This table holds the band gap and formation energy for 18 crystals that contain indium. None of it is measured: the numbers were computed with PBE, using Quantum ESPRESSO. Expect band gaps from PBE to be smaller than measured ones in most cases.

| crystal | structure | band gap (eV) | formation energy (eV/atom) |
|---|---|---|---|
| La2GaInO6 | R-3 | 3.11 | -2.542 |
| NbInO4 | Cmmm | 2.01 | -2.197 |
| In2O3 | Pbca | 0.88 | -1.490 |
| Cs2InBiCl6 | Fm-3m | 1.36 | -1.465 |
| YScGaInN4 | Pmm2 | 1.58 | -0.772 |
| InAuO3 | C2/c | 1.15 | -0.762 |
| Al2Ga5InN8 | Cm | 1.63 | -0.591 |
| GaIn2BiS6 | R3 | 1.11 | -0.443 |
| ZnGaInTe4 | I-4 | 0.89 | -0.375 |
| Al2GaIn4P7 | R3m | 0.73 | -0.348 |
| ZrHfIn3Au3 | Fmm2 | 0.00 | -0.305 |
| AlGaIn8As8P2 | Pm | 0.00 | -0.255 |
| AlGaInSb3 | Cm | 0.00 | -0.127 |
| In5Sb4P | R3m | 0.00 | -0.107 |
| InAg | C2/m | 0.00 | 0.017 |
| Ga2In3AsN4 | R3m | 0.00 | 0.026 |
| In2PN | R3m | 0.00 | 0.097 |
| InBSbP | R3m | 0.48 | 0.115 |

There is a rough trend in the table: a higher formation energy mostly comes with a smaller band gap. Take Al2Ga5InN8 (formation energy -0.591 eV/atom, band gap 1.63 eV) and In2O3 (formation energy -1.490 eV/atom, band gap 0.88 eV). The first has the higher formation energy, but its band gap is larger, which goes against the trend. InBSbP and ZrHfIn3Au3 likewise do not follow the tendency. Although InBSbP has the higher formation energy of the two (0.115 eV/atom versus -0.305 eV/atom), InBSbP has a larger band gap, with 0.48 eV versus 0.00 eV for ZrHfIn3Au3. The 4 crystals that contain oxygen have a mean band gap of 1.79 eV. The others average 0.56 eV.